Computed density of states near the Fermi level, mean nearest-neighbour distance and formation energy of selected crystals that contain zirconium

The table lists the density of states near the Fermi level, mean nearest-neighbour distance and formation energy of 15 crystals that contain zirconium, calculated with rev-vdW-DF2 in CP2K.

| crystal | structure | DOS within 0.2 eV of the Fermi level (states/eV per atom) | mean nearest-neighbour distance (Å) | formation energy (eV/atom) |
|---|---|---|---|---|
| ZrTaSe2 | P-6m2 | 0.975 | 2.631 | −0.543 |
| Zr2AlC | P6_3/mmc | 0.337 | 2.491 | −0.750 |
| ZrWSe4 | P3m1 | 0.354 | 2.635 | −0.750 |
| ZrHfSiGe | Pm | 0.314 | 2.633 | −0.797 |
| Zr3C2 | P-3m1 | 0.508 | 2.280 | −0.838 |
| ZrSnSe2S2 | Pm | 0.175 | 2.594 | −0.892 |
| ZrNbSnS6 | P3m1 | 0.264 | 2.560 | −0.894 |
| ZrReS4 | P-6m2 | 0.565 | 2.492 | −0.966 |
| ZrHfWSe6 | P3m1 | 0.256 | 2.645 | −0.980 |
| Zr2HfC3 | P-3m1 | 0.147 | 2.337 | −1.048 |
| Zr4C3N | Pm-3m | 0.207 | 2.342 | −1.292 |
| ZrTaNb2N4 | P-6m2 | 0.226 | 2.210 | −1.493 |
| Zr2Ti2CN3 | R-3m | 0.343 | 2.206 | −1.713 |
| ZrTi2NbN4 | P2/m | 0.427 | 2.160 | −1.772 |
| Zr4NbN5 | R-3m | 0.334 | 2.275 | −1.843 |

The mean nearest-neighbour distance and the formation energy tend to rise together: a larger mean nearest-neighbour distance usually goes with a higher formation energy. ZrHfWSe6 goes against this tendency: its mean nearest-neighbour distance is larger than that of Zr2AlC (2.645 Å against 2.491 Å), yet its formation energy is lower (−0.980 eV/atom against −0.750 eV/atom). The highest formation energy belongs to ZrTaSe2, at −0.543 eV/atom, while Zr4NbN5 has the lowest, at −1.843 eV/atom.